This table covers 11 films that contain copper. Its columns give the mean nearest-neighbour distance and density of states near the Fermi level, computed with LDA using VASP 6.6.1.

```
crystal,crystal structure,film,mean nearest-neighbour distance (Å),DOS within 0.2 eV of the Fermi level (states/eV per atom)
NiCu(10-10),R-3m,4.9 Å,2.378,1.3
CoCuAg(110),I4mm,9.2 Å,2.436,1.1
Al2CoCu(110),P4/mmm,4.0 Å,2.447,0.8
CuSn(10-10),NiAs type,7.1 Å,2.510,0.5
Al4CuRu(11-20),R-3m,8.1 Å,2.437,0.5
Al5Cu(001),P2/m,13.3 Å,2.644,0.4
Cu3PtSn2(10-10),–,"11 Å, Pt at the surface",2.456,0.4
Cd3CuO4(110),–,"14 Å, Cu at the surface",2.051,0.3
Cu2Au3(111),–,"12 Å, Cu at the surface",2.636,0.3
Ca2CuCl2O2(100),I4/mmm,3.8 Å,2.233,0.2
Li2CuO2(010),Immm,5.4 Å,1.867,0.2
```

Now compare the mean nearest-neighbour distance with the density of states near the Fermi level. In this table there is no clear relation between them. Al5Cu(001) has the largest mean nearest-neighbour distance here, 2.644 Å. Li2CuO2(010) has the smallest, 1.867 Å. The mean nearest-neighbour distance of CoCuAg(110) is 2.436 Å. That of Al4CuRu(11-20) is 2.437 Å, nearly the same. But their density of states near the Fermi level values, 1.1 states/eV per atom and 0.5 states/eV per atom, are clearly apart.